### Calculated Debye temperature and volume per atom of crystals that contain magnesium

This table gathers calculated values of Debye temperature and volume per atom for 9 crystals that contain magnesium. The calculations used PBEsol and were run in VASP.

| crystal | structure | elastic Debye temperature (K) | volume per atom (Å³) |
|---|---|---|---|
| Mg2HfB6 | R-3m | 812.91 | 9.60 |
| Mg2Ga3InO8 | R-3m | 548.24 | 11.04 |
| Mg3CdO4 | P-43m | 434.56 | 12.90 |
| Mg3Ni | Cu3Au type | 404.82 | 17.25 |
| Mg5ZnSe6 | Cmmm | 377.19 | 19.92 |
| Y4MgZnS8 | F-43m | 315.90 | 23.48 |
| MgBeCdS3 | P3m1 | 299.57 | 20.32 |
| MgZn3Te2Se2 | P3m1 | 224.73 | 26.22 |
| MgCdSe2 | P-6m2 | 202.89 | 25.82 |

As a general tendency, the volume per atom is smaller in crystals whose Debye temperature is higher. Compare Y4MgZnS8 and MgBeCdS3: the Debye temperature is higher for Y4MgZnS8 (315.90 K against 299.57 K), while the volume per atom of Y4MgZnS8 is larger (23.48 Å³ against 20.32 Å³).